**Point defects in crystals that contain rubidium compared by substitution energy, gap between filled and empty levels and distance to the site's neighbours**

Here we look at 6 point defects in crystals that contain rubidium. For each one, the substitution energy, gap between filled and empty levels and distance to the site's neighbours were computed with r2SCAN, using VASP, and the results are collected in the table.

```
crystal   crystal structure                      defect  substitution energy (eV)  gap between filled and empty levels (eV)  mean distance to neighbours (Å)
RbMgBO3            P6_3/mmc  Zn-doped, cell of 36 atoms                       5.0                                     0.000                           1.8434
RbLi2H3               P-3m1  Mg-doped, cell of 24 atoms                       1.1                                     0.000                           2.0611
CsRbSnI6              F-43m  Ga-doped, cell of 36 atoms                       0.9                                     0.000                           2.7962
Rb5CuSe3              P-62m  Te-doped, cell of 27 atoms                       0.2                                     0.653                           2.6634
Rb2SnBr6              Fm-3m   K-doped, cell of 36 atoms                       0.2                                     1.673                           3.7819
Rb2NaYF6              Fm-3m  Sc-doped, cell of 40 atoms                       0.1                                     7.707                           2.0322
```

In this table, substitution energy and gap between filled and empty levels tend to pull against each other, with a higher substitution energy in most cases pairing with a smaller gap between filled and empty levels. We treat the defects as neutral, and their energies are given for atoms exchanged with the pure elements.